### Computed elastic constant C11 and elastic constant C13 for crystals that contain sulfur

The table below lists 11 crystals that contain sulfur with their elastic constant C11 and elastic constant C13, all calculated with PET-OMat-S in UPET 0.3.1.

| crystal | C11 (GPa) | C13 (GPa) |
|---|---|---|
| MgNi4S6 (R-3) | 150.7 | 79.35 |
| PrAlSO2 (P4/mmm) | 230.4 | 53.10 |
| In2S3 (R-3c) | 111.6 | 45.64 |
| MgSnPbS3 (P3m1) | 85.9 | 45.05 |
| Mn3SeS2 (I-4m2) | 82.3 | 44.23 |
| ZnCd4TeS4 (I-4m2) | 80.4 | 44.07 |
| Mg2Zn3SeS4 (R3m) | 93.6 | 36.29 |
| MgHgS2 (P6_3mc) | 78.2 | 34.98 |
| Zn3HgTe3S (P3m1) | 61.9 | 27.87 |
| Ca2NbAlS6 (R3) | 95.2 | 19.58 |
| In6TeSe2S12 (I4/m) | 39.1 | 4.60 |

PrAlSO2 has the highest elastic constant C11 in the table at 230.4 GPa, and In6TeSe2S12 the lowest elastic constant C11 at 39.1 GPa. There is a tendency for the elastic constant C11 to be higher where the elastic constant C13 is higher. Compare ZnCd4TeS4 with Ca2NbAlS6: at 44.07 GPa against 19.58 GPa, the elastic constant C13 of ZnCd4TeS4 is higher, while its elastic constant C11 of 80.4 GPa is lower than the 95.2 GPa of Ca2NbAlS6. The 3 crystals that contain tellurium have a mean elastic constant C11 of 60.5 GPa, against 116.0 GPa for the rest.